### Crystals of space group Cmmm that contain phosphorus and their calculated lattice parameter c, density and formation energy

For 8 crystals of space group Cmmm that contain phosphorus, we calculated the lattice parameter c, density and formation energy with PBEsol, using the unnamed code, and collect the results in the following table.

| crystal | c (Å) | density (g/cm³) | formation energy (eV/atom) |
|---|---|---|---|
| VPO4 | 2.65 | 4.7 | -2.10 |
| Al2In2SbAs2P | 3.87 | 5.8 | -0.05 |
| In4SbAs2P | 3.97 | 6.8 | -0.03 |
| VPF | 2.90 | 3.9 | -1.17 |
| Al4SbAs2P | 3.67 | 4.6 | -0.19 |
| NbPO4 | 2.66 | 5.5 | -2.11 |
| TaPO4 | 2.67 | 8.1 | -2.07 |
| SbPO4 | 2.78 | 5.5 | -1.38 |

Among the crystals in the table, TaPO4 has the highest density (8.1 g/cm³) and VPF has the lowest density (3.9 g/cm³). In this table, the lattice parameter c and the density show no clear relation to each other. The lattice parameter c hardly distinguishes VPO4 (2.65 Å) from TaPO4 (2.67 Å), but the density does: 4.7 g/cm³ against 8.1 g/cm³. Consider VPO4 4.7 g/cm³, NbPO4 5.5 g/cm³, TaPO4 8.1 g/cm³. Here one element is exchanged for the one below it in the same group, and each exchange raises the density.